Below are 15 crystals that contain nitrogen with their Poisson's ratio, minimum optical phonon frequency and elastic constant C33, each calculated with MACE-MPA-0 using MACE.

| crystal | structure | Poisson's ratio | min. optical phonon at Γ (cm⁻¹) | C33 (GPa) |
|---|---|---|---|---|
| Ti2TaN3 | P-6m2 | 0.315 | 121.8 | 704.2 |
| TiSi5N8 | R-3m | 0.206 | 122.5 | 630.6 |
| ZrHf5N6 | P4/mmm | 0.301 | 60.9 | 505.9 |
| ZrTi4N5 | I4/m | 0.265 | 161.1 | 501.2 |
| ZrHfTi2N4 | P4mm | 0.284 | 110.0 | 469.1 |
| HfV4CN4 | R3m | 0.311 | 79.8 | 446.6 |
| ZrCrCN | P4/mmm | 0.225 | 173.4 | 419.9 |
| HfTiNbN3 | I4mm | 0.321 | 92.5 | 379.3 |
| YScIn2N4 | R3m | 0.258 | 81.2 | 325.6 |
| Zr4MoN5 | R-3m | 0.315 | 40.5 | 319.4 |
| VCoN2 | R-3m | 0.404 | -188.8 | 286.4 |
| Al3GaPN3 | P3m1 | 0.285 | 89.2 | 275.3 |
| InBPN | P3m1 | 0.283 | 96.4 | 190.2 |
| Sc3In2N5 | R3m | 0.348 | 55.7 | 182.8 |
| MgGeSbN | P3m1 | 0.287 | 124.6 | 92.1 |

As a rule, the minimum optical phonon frequency is lower where the Poisson's ratio is higher, with some exceptions. One exception involves Ti2TaN3 and YScIn2N4. The Poisson's ratio of Ti2TaN3 (0.315) exceeds that of YScIn2N4 (0.258), while its minimum optical phonon frequency (121.8 cm⁻¹) is higher than that of YScIn2N4 (81.2 cm⁻¹). The tendency fails for HfTiNbN3 and ZrHf5N6 too. Here HfTiNbN3 has the higher Poisson's ratio, 0.321 against 0.301, but its minimum optical phonon frequency (92.5 cm⁻¹) is higher than that of ZrHf5N6 (60.9 cm⁻¹). No crystal here exceeds ZrCrCN in minimum optical phonon frequency (173.4 cm⁻¹), and none falls below VCoN2 (-188.8 cm⁻¹). Negative entries in this table stand for imaginary phonon frequencies. Where one appears, the structure is not stable in the form given.